Volume per atom and density across crystals of space group P4/mmm that contain oxygen

I ran PBEsol calculations in VASP on 15 crystals of space group P4/mmm that contain oxygen, and the table below collects their volume per atom and density. Unlike the other columns, the mean atomic mass follows from the formula alone.

```
crystal    mean atomic mass (u)  volume per atom (Å³)  density (g/cm³)
Ba2RuPbO6                  67.9                 14.65            7.696
Sr2VGaO6                   39.2                 11.44            5.690
BaAl2SnO6                  40.6                 10.74            6.278
Ba2TiMnO6                  47.3                 12.24            6.424
Sr2VInO6                   43.7                 12.73            5.700
Hf3TiO8                    59.3                 10.21            9.637
BaHfTi2O6                  50.8                 11.62            7.251
Sr2TaBiO6                  66.1                 15.21            7.220
WGeO4                      53.4                  9.63            9.213
Ba2ZrPbO6                  66.9                 15.17            7.322
TiTaO4                     48.8                  9.71            8.346
CaHf2ZnO6                  55.8                 13.26            6.993
W2MoO9                     50.6                 13.75            6.117
K2WSnO6                    47.7                 12.85            6.161
ZrTiSn2O6                  47.3                 13.04            6.016
```

Hf3TiO8 has the highest density here (9.637 g/cm³), while Sr2VGaO6 has the lowest (5.690 g/cm³). I see a tendency for a higher density to go with a higher mean atomic mass. It is not without exceptions. TiTaO4 and Sr2TaBiO6 do not fit the tendency. With 8.346 g/cm³ against 7.220 g/cm³, TiTaO4 has the higher density, while its mean atomic mass of 48.8 u is lower than the 66.1 u of Sr2TaBiO6. I find Sr2TaBiO6 less dense than TiTaO4 even though its atoms are heavier. They occupy more room (15.21 Å³ versus 9.71 Å³ per atom), and since density is mass per volume, that is what makes the difference. With densities of 7.251 g/cm³ and 7.322 g/cm³, BaHfTi2O6 and Ba2ZrPbO6 are almost alike. Their mean atomic masses, 50.8 u and 66.9 u, are not. The crystals that contain tin, 3 in number, average 6.152 g/cm³ in density, while the rest average 7.301 g/cm³.